The table below collects the calculated band gap, ionisation energy and electron affinity of 10 films with (11-20) faces, obtained with HSE06@PBE in GPAW. The crystal structures had been relaxed with PBEsol before these calculations.

```
crystal            crystal structure    film  band gap (eV)  ionisation energy (eV)  electron affinity (eV)
NaNbO3(11-20)                    R3c  11.0 Å           4.42                     7.7                   3.251
HfSiC2(11-20)                 P6_3mc   6.7 Å           1.82                     4.2                   2.397
MgCdS2(11-20)                   P3m1   8.2 Å           3.50                     7.1                   3.553
Ca2IN(11-20)                    R-3m   5.6 Å           1.53                     3.8                   2.266
CsBrF6(11-20)                    R-3   4.0 Å           4.98                     9.0                   4.011
BaSrNF(11-20)                    R3m   3.8 Å           1.32                     2.7                   1.337
Na2Li2TeSe(11-20)                R3m   4.7 Å           3.06                     4.9                   1.843
MgZnSe2(11-20)                   R3m   8.2 Å           3.25                     6.6                   3.385
GaIn2P3(11-20)                  P3m1  10.1 Å           1.69                     5.7                   3.966
Zn3Te2Se(11-20)                 P3m1   4.2 Å           3.27                     6.0                   2.775
```

Of the crystals listed, CsBrF6(11-20) has the largest electron affinity, 4.011 eV, and BaSrNF(11-20) the smallest, 1.337 eV. A larger electron affinity is, for the most part, accompanied by a higher ionisation energy. Against this tendency, GaIn2P3(11-20) has a larger electron affinity than NaNbO3(11-20) (3.966 eV against 3.251 eV) but a lower ionisation energy (5.7 eV against 7.7 eV). Similar in electron affinity (4.011 eV and 3.966 eV), the crystals CsBrF6(11-20) and GaIn2P3(11-20) nonetheless differ markedly in ionisation energy, at 9.0 eV and 5.7 eV.